Collected here are the minimum optical phonon frequency, minimum direct gap, volume per atom and maximum zone-centre phonon frequency without LO shift of 7 crystals that contain aluminium, as obtained from PBE calculations in CP2K 2026.2.

\begin{tabular}{lrrrrr}
\hline
crystal & structure & min. optical phonon at Γ (cm⁻¹) & minimum direct gap (eV) & volume per atom (Å³) & max. phonon at Γ, no LO shift (cm⁻¹) \\
\hline
ScAlAsP & Pmm2 & 88 & 1.3 & 24.82 & 359 \\
Al4BiSbP2 & Pmm2 & 52 & 0.3 & 25.79 & 367 \\
YAlS3 & R-3c & -117 & 1.4 & 19.66 & 380 \\
ScAlN2 & P-4m2 & 271 & 2.9 & 12.53 & 648 \\
AlGaInN3 & Imm2 & 132 & 1.0 & 12.78 & 668 \\
ScAl2GaN4 & P-42m & 130 & 3.3 & 11.91 & 693 \\
La2Al3BiO9 & Cmmm & -95 & 3.2 & 11.10 & 715 \\
\hline
\end{tabular}

A tendency can be seen for the volume per atom to be smaller in crystals whose minimum direct gap is larger. Against this trend, ScAlAsP has a larger minimum direct gap than AlGaInN3 (1.3 eV and 1.0 eV), but a volume per atom that is larger, 24.82 Å³ as opposed to 12.78 Å³. The phonon frequencies are tabulated with imaginary values given as negative numbers, so a negative entry signals that the structure is not stable in this form.